Each row is one of 14 crystals that contain tellurium, and the columns give its mean nearest-neighbour distance, bulk modulus and shear modulus as calculated with PET-OMAD-S using UPET.

```
crystal,structure,mean nearest-neighbour distance (Å),bulk modulus (GPa),shear modulus (GPa)
Cu3SbTe4,I-42m,2.5770,54.90,17.12
Li2CdSiTe4,I-4,2.6142,26.99,11.11
Zn3CdTe2Se2,Pm,2.5092,51.59,21.42
Cd5HgTe6,P31m,2.8125,40.23,12.64
In3BiTe4Se2,Imm2,2.9767,47.21,13.28
Sc2GeTe2Se2,P1,2.6874,48.17,28.53
Zn4Te3Se,Amm2,2.5389,51.35,23.41
MoTeS,F-43m,2.5135,62.65,15.62
CdSnTeSe,P3m1,2.7658,32.70,6.66
Zn4HgTe5,R3m,2.6457,46.34,19.24
HgTe,P3_121,2.7412,31.87,13.12
Be5CdTe3S3,P3m1,2.2454,64.77,32.21
MgAg2SnTe3S,Cc,2.5802,37.41,12.83
Mg4Te2SeS,Amm2,2.5788,40.64,12.62
```

Where the bulk modulus is higher, the mean nearest-neighbour distance is usually smaller. Not every pair follows this. For In3BiTe4Se2 and Li2CdSiTe4 the bulk modulus is 47.21 GPa and 26.99 GPa, and the mean nearest-neighbour distance is 2.9767 Å and 2.6142 Å, so In3BiTe4Se2 has the higher bulk modulus but the larger mean nearest-neighbour distance. The mean nearest-neighbour distance ranges from 2.2454 Å for Be5CdTe3S3 up to 2.9767 Å for In3BiTe4Se2.